**Defect formation energy and maximum shift of a host atom in point defects in crystals that contain indium**

For 13 point defects in crystals that contain indium I computed the defect formation energy and maximum shift of a host atom using MACE-MPA-0 as implemented in MACE 0.3.16. The values are collected below.

| crystal | crystal structure | defect | defect formation energy (eV) | max. shift of a host atom (Å) |
|---|---|---|---|---|
| Ga3InCd2O8 | R-3m | Cd-on-Ga antisite, cell of 28 atoms | 3.4 | 0.2 |
| Al3InAs4 | Amm2 | In vacancy, cell of 31 atoms | 2.4 | 0.5 |
| Al2GaInP4 | Pm | P-on-Ga antisite, cell of 32 atoms | 2.2 | 0.1 |
| InF3 | R-3c | O interstitial, cell of 33 atoms | 2.0 | 1.4 |
| GaInCu2S4 | I-4 | S interstitial, cell of 33 atoms | 1.8 | 0.9 |
| AlIn3As4 | R3m | As interstitial, cell of 33 atoms | 1.8 | 1.3 |
| AlInBAs3 | Imm2 | Al interstitial, cell of 31 atoms | 1.1 | 1.4 |
| NaInO2 | R-3m | O interstitial, +2.4% biaxial strain in the (0001) plane, cell of 29 atoms | 1.0 | 0.6 |
| GaInSbAs | P3m1 | In-on-Sb antisite (next to 3 Ga and 1 In), cell of 36 atoms | 0.9 | 0.0 |
| In3Sb2As | C222_1 | Sb-on-As antisite, cell of 24 atoms | 0.3 | 0.1 |
| In3SbP2 | P3m1 | Sb-on-P antisite (site 2 of 2), cell of 24 atoms | 0.2 | 0.2 |
| InCuO2 | R-3m | In-on-Cu antisite, cell of 28 atoms | 0.0 | 0.2 |
| InCuSe2 | P-4m2 | O interstitial, cell of 33 atoms | −0.3 | 0.6 |

The defect formation energy ranges from −0.3 eV for the O interstitial in InCuSe2 to 3.4 eV for the Cd-on-Ga antisite in Ga3InCd2O8. As far as I can tell, the defect formation energy and the maximum shift of a host atom vary independently in this table. I get a mean defect formation energy of 2.1 eV for the 4 crystals that contain gallium and 0.9 eV for the remaining ones.